**Table of formation energy, density and mean nearest-neighbour distance for crystals that contain palladium**

The following table collects the calculated formation energy, density and mean nearest-neighbour distance of 12 crystals that contain palladium. The calculations were carried out in VASP 6.6.1 at the PBEsol level. No calculation enters the mean atomic mass, which is given by the formula of each crystal.

| crystal | structure | formation energy (eV/atom) | mean atomic mass (u) | density (g/cm³) | mean nearest-neighbour distance (Å) |
|---|---|---|---|---|---|
| K2AgPdF6 | Fm-3m | -1.88 | 40.65 | 4.30 | 2.265 |
| CoNi2PdSi8 | Cm | -0.46 | 42.28 | 5.21 | 2.318 |
| Ni3PdSi2Ge2 | Pm | -0.48 | 60.49 | 7.61 | 2.332 |
| Y3Al3Ni2Pd | P-6 | -0.71 | 63.50 | 5.80 | 2.678 |
| Pd4Si3Ge | Pmc2_1 | -0.59 | 72.82 | 8.14 | 2.447 |
| NiPdGe2 | Pmn2_1 | -0.40 | 77.59 | 8.85 | 2.406 |
| Pd2SiGe | Pmn2_1 | -0.56 | 78.39 | 8.57 | 2.463 |
| Pd7Si2Ge2 | P3m1 | -0.46 | 86.03 | 9.21 | 2.457 |
| GaCdPd10As2 | Pmmm | -0.45 | 99.73 | 10.72 | 2.551 |
| Ba4Pd8Sb4P3N | I4mm | -0.60 | 99.73 | 7.50 | 2.592 |
| Pd2Pt6Si7Ge | Pm | -0.69 | 103.28 | 11.46 | 2.429 |
| La9Pd5Pt | P1 | -0.66 | 131.82 | 8.19 | 2.956 |

A higher mean atomic mass goes, as a rule, with a larger mean nearest-neighbour distance. An exception is Pd2Pt6Si7Ge compared with Y3Al3Ni2Pd. Although Pd2Pt6Si7Ge has the higher mean atomic mass, 103.28 u against 63.50 u, its mean nearest-neighbour distance of 2.429 Å is smaller than the 2.678 Å of Y3Al3Ni2Pd. The mean nearest-neighbour distance ranges from 2.265 Å for K2AgPdF6 to 2.956 Å for La9Pd5Pt.